Computed values of maximum gap near the Fermi level, distance to the site's neighbours and change in volume per atom for point defects in crystals that contain zinc

The following values of maximum gap near the Fermi level, distance to the site's neighbours and change in volume per atom were computed for 10 point defects in crystals that contain zinc. All calculations were performed with PBEsol in the unnamed plane-wave code.

| crystal | crystal structure | defect | max. gap near the Fermi level (eV) | mean distance to neighbours (Å) | change in volume (%) |
|---|---|---|---|---|---|
| Mg4ZnO5 | C2/m | 12.5% Li | 3.799 | 2.152 | -1.061 |
| Zn5CdTeSe5 | Cm | 6.67% Cu | 0.818 | 2.398 | -0.805 |
| ZnSe2O5 | Pbcn | N-doped, cell of 32 atoms | 2.652 | 1.824 | 0.157 |
| Sr2ZnMoO6 | I4/m | W-doped, cell of 40 atoms | 2.293 | 1.917 | 0.197 |
| ZnGeP2 | I-42d | Si-doped, cell of 32 atoms | 0.797 | 2.373 | 0.403 |
| ZnS | wurtzite | Ag-doped, cell of 36 atoms | 1.913 | 2.443 | 0.697 |
| Zn3P2 | P4_2/nmc | Cd-doped, cell of 40 atoms | 0.240 | 2.578 | 1.285 |
| Na2HfZnO4 | C2/m | 16.7% La | 2.907 | 2.342 | 2.721 |
| Zn2Si2As3P | C2 | Te-doped, cell of 32 atoms | 0.947 | 2.617 | 2.746 |
| Mg3Zn2O5 | R-3m | 6.67% F | 1.898 | 2.254 | 3.364 |

At one end of the range lies Mg4ZnO5 with 12.5% Li, whose maximum gap near the Fermi level of 3.799 eV is the largest in the table. At the other end lies Cd-doped Zn3P2, with 0.240 eV. Crystals with a larger distance to the site's neighbours are generally found to have a smaller maximum gap near the Fermi level, although the trend is not followed in every case. The trend does not hold for Mg4ZnO5 with 12.5% Li and N-doped ZnSe2O5: although Mg4ZnO5 with 12.5% Li has the larger distance to the site's neighbours of the two (2.152 Å against 1.824 Å), its maximum gap near the Fermi level of 3.799 eV is larger than the 2.652 eV of N-doped ZnSe2O5.